Results for films that contain oxygen: electron affinity, minimum direct gap and ionisation energy

For 10 films that contain oxygen, the electron affinity, minimum direct gap and ionisation energy were computed with VASP using LDA. The values are collected in the table below. The structures used here are those obtained from a preceding relaxation with PBEsol.

```
crystal         crystal structure    film  electron affinity (eV)  minimum direct gap (eV)  ionisation energy (eV)
Ag2O(111)                   Pn-3m   8.2 Å                   4.912                     0.60                     5.5
Cu2O(111)                   Pn-3m   7.3 Å                   4.599                     0.62                     5.2
MgO(110)                rock salt   8.9 Å                   2.929                     2.05                     5.0
AlGaO3(11-20)                 R-3   4.9 Å                   5.060                     2.07                     7.1
ScAl2InO6(010)             P2_1/c   5.1 Å                   4.522                     2.08                     6.6
Ti3Zn2O8(0001)               R-3m   9.4 Å                   4.721                     2.44                     7.1
MgTa2O6(100)             P4_2/mnm   9.5 Å                   5.132                     3.26                     8.4
Lu2O3(10-11)                P-3m1   8.1 Å                   2.516                     3.34                     5.9
Al2O3(0001)                P3_121  11.0 Å                   3.868                     3.58                     7.3
SiO2(100)                P4_12_12   5.0 Å                   3.349                     5.59                     8.9
```

Crystals with a higher ionisation energy tend to have a larger minimum direct gap as well. A comparison of AlGaO3(11-20) with Lu2O3(10-11) runs the other way. With 7.1 eV against 5.9 eV, the ionisation energy of AlGaO3(11-20) is higher, while its minimum direct gap, 2.07 eV against 3.34 eV, is smaller. A further exception is provided by Ag2O(111) and MgO(110). Although Ag2O(111) has the higher ionisation energy (5.5 eV against 5.0 eV), its minimum direct gap is smaller than that of MgO(110) (0.60 eV against 2.05 eV).